What this table holds is the mean nearest-neighbour distance and density of 12 crystals of space group C2/m that contain sulfur. None of it is measured: every value comes from PET-OMAD-S calculations run in UPET.

| crystal | mean nearest-neighbour distance (Å) | density (g/cm³) |
|---|---|---|
| Pb2SO5 | 1.80 | 7.032 |
| ZnCuS2 | 2.31 | 4.976 |
| MgCuS2 | 2.36 | 3.702 |
| CsRbCu2S4 | 2.48 | 3.035 |
| ScTaPb2S6 | 2.53 | 6.241 |
| Ge6Te3Se2S | 2.78 | 6.032 |
| Sb4Te3S3 | 2.79 | 5.754 |
| Pb6SeS5 | 2.94 | 7.836 |
| Pb6TeSe2S3 | 2.97 | 8.069 |
| Sn6Te3Se2S | 2.97 | 6.331 |
| Pb4TeS3 | 2.98 | 7.932 |
| Pb6Te3Se2S | 3.05 | 8.274 |

The density and the mean nearest-neighbour distance go the same way on the whole, in that the higher the one, the larger the other, as a rule rather than without fail. Compare Pb2SO5 with Sb4Te3S3. The density is higher for Pb2SO5 (7.032 g/cm³ against 5.754 g/cm³), but the mean nearest-neighbour distance of Pb2SO5 is smaller (1.80 Å against 2.79 Å). The 3 crystals that contain copper have a mean density of 3.904 g/cm³, while the others average 7.056 g/cm³. The series Ge6Te3Se2S 6.032 g/cm³, Sn6Te3Se2S 6.331 g/cm³, Pb6Te3Se2S 8.274 g/cm³ swaps a single element for the next one down its group, and the density goes up each time. Of all the crystals here, the density is highest for Pb6Te3Se2S (8.274 g/cm³) and lowest for CsRbCu2S4 (3.035 g/cm³). Whether all of these crystals can be made is not something this kind of calculation shows, and some of them exist only on paper.